### Table of effective electron mass, volume per atom and band gap for crystals that contain phosphorus

The data set covers 12 crystals that contain phosphorus. For each crystal it gives effective electron mass, volume per atom and band gap, calculated with PBE+D3(BJ) using the unnamed code. Expect the PBE+D3(BJ) band gaps to be somewhat low. Measured gaps are usually larger.

```
crystal             electron mass (mₑ)  volume per atom (Å³)  band gap (eV)
AlB3P2N2 (Pmm2)                   0.50                  12.7           0.56
As3PH16F4 (Cm)                    0.60                  24.8           4.96
AsP3H16F4 (Cm)                    0.62                  23.4           5.11
InB5P3N3 (Amm2)                   0.13                  13.2           0.43
Sc2PBrCl2 (P2/m)                  2.99                  27.3           1.33
GaB3P2N2 (Pmm2)                   0.47                  13.0           0.54
Zr2Cd2P3Cl3 (C2/m)                0.78                  22.4           0.80
AsPH8F2 (Cm)                      0.61                  24.1           5.02
B4PN3 (P-6m2)                     0.07                  10.6           0.31
P4S3O3 (C2)                       0.63                  18.4           2.04
Zr2CdHgP3Cl3 (Cm)                 0.44                  22.6           0.46
AsPO4 (Pnma)                      1.22                  12.9           4.67
```

The effective electron mass ranges from 0.07 mₑ for B4PN3 to 2.99 mₑ for Sc2PBrCl2. Crystals with a larger band gap mostly have a larger effective electron mass as well. As3PH16F4 and Zr2Cd2P3Cl3 run against this tendency. The band gap of As3PH16F4 is larger, at 4.96 eV against 0.80 eV. Yet its effective electron mass is smaller, at 0.60 mₑ against 0.78 mₑ. For the 3 crystals that contain chlorine, the effective electron mass averages 1.40 mₑ. For all others it averages 0.54 mₑ.